### Calculation of distance to the site's neighbours and change in volume per atom for point defects in crystals that contain nitrogen

The table lists the distance to the site's neighbours and change in volume per atom of 17 point defects in crystals that contain nitrogen, as calculated at the r2SCAN level with the unnamed code.

```
crystal     crystal structure                                                              defect  mean distance to neighbours (Å)  change in volume (%)
Zr2HfTiN4                P2/m                                                               25% S                             2.52                 13.63
Ti6CN5                   C2/m                                           P-doped, cell of 24 atoms                             2.30                  4.99
Si3N4                    P31c                                          In-doped, cell of 28 atoms                             2.04                  4.94
YN                  rock salt                                                            12.5% Sr                             2.55                  2.75
TaN                   WC type                                           P-doped, cell of 36 atoms                             2.34                  2.71
TiNb3N4                  Imm2                                                               25% C                             2.21                  1.77
AlN                 rock salt                                                             6.25% C                             2.02                  1.12
Sr6AlGaN6                 P-6                                           C-doped, cell of 28 atoms                             1.95                  1.09
W2MoN3                  P-6m2   C-doped, +2% biaxial strain in the (0001) plane, cell of 24 atoms                             2.19                  0.84
GaN                     I-4m2  C-doped, −2.4% biaxial strain in the (001) plane, cell of 32 atoms                             1.94                  0.69
In2AsN                    R3m   C-doped, −2% biaxial strain in the (0001) plane, cell of 28 atoms                             2.25                  0.61
Ga3InN4                P6_3mc                                          Zn-doped, cell of 32 atoms                             2.02                  0.28
Hf5N4                    R-3m                                          Zr-doped, cell of 36 atoms                             2.30                  0.19
Ga3In2N5                  R3m                                                            12.5% Sn                             2.06                  0.13
HfTi2CN2                 Imm2                                          Fe-doped, cell of 30 atoms                             2.24                  0.11
Ti2GaN               P6_3/mmc                                          Si-doped, cell of 32 atoms                             2.86                 −0.69
Zr2HfTi2N5               C2/m                                                              25% Ta                             2.21                 −1.35
```

No clear relation between the change in volume per atom and the distance to the site's neighbours is apparent in this table. The extremes of the change in volume per atom are given by Zr2HfTiN4 with 25% S with 13.63 % at the upper end and by Zr2HfTi2N5 with 25% Ta with −1.35 % at the lower end.